# Calculated density of states near the Fermi level, work function and surface energy of films that contain scandium

This table collects 9 films that contain scandium together with their density of states near the Fermi level, work function and surface energy. The values come from calculations with PBE, run in VASP.

```
crystal          crystal structure    film  DOS within 0.2 eV of the Fermi level (states/eV per atom)  work function (eV)  surface energy (J/m²)
ScGe(010)                     Cmcm   5.1 Å                                                        0.8                2.95                   1.02
ScCu(110)                CsCl type   4.6 Å                                                        1.1                3.47                   1.23
Sc2Ta2GaAs(110)               F222   6.8 Å                                                        0.8                3.56                   1.78
Sc4GaIn(11-20)               P-6m2   9.9 Å                                                        1.3                3.74                   1.13
ScGa(110)                CsCl type  14.2 Å                                                        0.7                3.79                   1.13
ScGaAu(11-20)               P6_3mc   4.4 Å                                                        1.0                4.18                   1.21
ScTaGa2Si2(100)                 C2   8.9 Å                                                        0.6                4.20                   1.05
ScP(001)                 rock salt  13.3 Å                                                        0.1                4.40                   0.74
ScTaGe4(110)                  F222   6.7 Å                                                        0.5                4.40                   1.21
```

The work function and the density of states near the Fermi level tend to move in opposite directions: where the work function is larger, the density of states near the Fermi level is mostly lower. The trend is not followed by Sc4GaIn(11-20) and ScGe(010). The work function of Sc4GaIn(11-20) is larger (3.74 eV, against 2.95 eV for ScGe(010)), while the density of states near the Fermi level of Sc4GaIn(11-20), at 1.3 states/eV per atom, is higher than the 0.8 states/eV per atom of ScGe(010).